For 14 crystals of three elements I calculated the mean nearest-neighbour distance and formation energy with MACE-MPA-0, using MACE, and collected the results below.

```
crystal	mean nearest-neighbour distance (Å)	formation energy (eV/atom)
AlCoCu (half-Heusler)	2.4032	0.20
Au2SiP2 (Cmcm)	2.3128	0.14
GaAgTe2 (P3m1)	2.7804	-0.14
Na3Li3P2 (Pmmm)	2.6371	-0.36
OsAsP (Pmn2_1)	2.3552	-0.38
Ni4SiGe (C2/m)	2.3533	-0.39
Ta3Si5Ge (C2)	2.5912	-0.43
NbAgS3 (R3c)	2.3752	-0.47
Li4CdP2 (R-3m)	2.4808	-0.54
Ta5NbN6 (P-62m)	2.0678	-1.03
ZnRh2O4 (spinel)	2.0435	-1.05
ZrTiSe4 (Cmmm)	2.5808	-1.07
CsSnBr3 (Pnma)	3.0901	-1.38
HfCdO3 (cubic perovskite)	2.2141	-2.42
```

Formation energy and mean nearest-neighbour distance show no clear connection in this set of crystals. The formation energy runs from -2.42 eV/atom for HfCdO3 up to 0.20 eV/atom for AlCoCu.